The table below lists the work function, density of states near the Fermi level and maximum atomic spin moment of 11 films that contain cobalt, calculated with LDA in GPAW 26.7.0. The geometries used here come from an earlier relaxation with PBE.

```json
[
  {"crystal": "ZrCoH3(100)", "crystal structure": "Cmcm", "film": "3.5 Å", "work function (eV)": 4.0, "DOS within 0.2 eV of the Fermi level (states/eV per atom)": 0.5, "max. spin moment of an atom (μB)": 1.02},
  {"crystal": "AlCo(11-20)", "crystal structure": "R-3m", "film": "5.4 Å", "work function (eV)": 4.4, "DOS within 0.2 eV of the Fermi level (states/eV per atom)": 1.0, "max. spin moment of an atom (μB)": 0.98},
  {"crystal": "HfGa2Co3(110)", "crystal structure": "–", "film": "12 Å, Hf at the surface", "work function (eV)": 4.4, "DOS within 0.2 eV of the Fermi level (states/eV per atom)": 0.6, "max. spin moment of an atom (μB)": 0.00},
  {"crystal": "CaCo2As2(100)", "crystal structure": "I4/mmm", "film": "8.0 Å", "work function (eV)": 4.5, "DOS within 0.2 eV of the Fermi level (states/eV per atom)": 0.7, "max. spin moment of an atom (μB)": 0.00},
  {"crystal": "CoAg(11-20)", "crystal structure": "–", "film": "8 Å, Ag at the surface", "work function (eV)": 4.5, "DOS within 0.2 eV of the Fermi level (states/eV per atom)": 1.3, "max. spin moment of an atom (μB)": 1.82},
  {"crystal": "FeCo2Si(110)", "crystal structure": "Heusler", "film": "4.0 Å", "work function (eV)": 4.6, "DOS within 0.2 eV of the Fermi level (states/eV per atom)": 0.8, "max. spin moment of an atom (μB)": 2.79},
  {"crystal": "CoCuAu(0001)", "crystal structure": "–", "film": "13 Å, Au at the surface", "work function (eV)": 5.0, "DOS within 0.2 eV of the Fermi level (states/eV per atom)": 1.0, "max. spin moment of an atom (μB)": 1.62},
  {"crystal": "CoNi(111)", "crystal structure": "–", "film": "8 Å, Ni at the surface", "work function (eV)": 5.3, "DOS within 0.2 eV of the Fermi level (states/eV per atom)": 1.4, "max. spin moment of an atom (μB)": 1.68},
  {"crystal": "FeCoPt(0001)", "crystal structure": "–", "film": "12 Å, Pt at the surface", "work function (eV)": 5.5, "DOS within 0.2 eV of the Fermi level (states/eV per atom)": 0.9, "max. spin moment of an atom (μB)": 2.62},
  {"crystal": "CoRh(111)", "crystal structure": "–", "film": "8 Å, Rh at the surface", "work function (eV)": 5.6, "DOS within 0.2 eV of the Fermi level (states/eV per atom)": 1.6, "max. spin moment of an atom (μB)": 1.77},
  {"crystal": "FeCo2Pt(110)", "crystal structure": "–", "film": "8 Å, Pt at the surface", "work function (eV)": 5.7, "DOS within 0.2 eV of the Fermi level (states/eV per atom)": 1.2, "max. spin moment of an atom (μB)": 2.67}
]
```

Averaged over the 3 crystals that contain iron, the maximum atomic spin moment is 2.69 μB. For the rest it is 1.11 μB. In most cases, the crystal with the larger work function also has the larger maximum atomic spin moment. Against the tendency, the maximum atomic spin moment of CoRh(111) is smaller than that of FeCo2Si(110) (1.77 μB against 2.79 μB), even though CoRh(111) has the larger work function (5.6 eV against 4.6 eV). CaCo2As2(100) and ZrCoH3(100) are another exception. CaCo2As2(100) has the larger work function (4.5 eV against 4.0 eV), yet its maximum atomic spin moment is smaller than that of ZrCoH3(100) (0.00 μB against 1.02 μB).